### Values of minimum optical phonon frequency and formation energy in crystals that contain lithium

Calculations with MACE-MPA-0 in MACE supplied the minimum optical phonon frequency and formation energy of the 7 crystals that contain lithium shown in the table.

```
crystal,min. optical phonon at Γ (cm⁻¹),formation energy (eV/atom)
BaLiLaHf3O9 (P3m1),-157.18,-3.4184
RbLiNb2O6 (R32),-241.18,-2.4757
LiInSnO4 (Pmc2_1),42.85,-1.7162
Li2PbO2 (C2/c),-130.01,-1.5344
Li3Cu5O4 (C2),67.17,-1.0018
KLiTe2 (P6_3/mmc),-30.96,-0.7360
Li2ZnSi3 (P3m1),124.17,-0.1060
```

Among the crystals listed, Li2ZnSi3 has the highest formation energy, at -0.1060 eV/atom, and BaLiLaHf3O9 the lowest formation energy, at -3.4184 eV/atom. On the whole, the minimum optical phonon frequency increases with the formation energy, though the trend admits exceptions. RbLiNb2O6 has a higher formation energy than BaLiLaHf3O9 (-2.4757 eV/atom against -3.4184 eV/atom), yet its minimum optical phonon frequency is lower, at -241.18 cm⁻¹ against -157.18 cm⁻¹. A negative entry in the phonon table stands for an imaginary frequency. Such a frequency means that the structure, in this form, is not stable.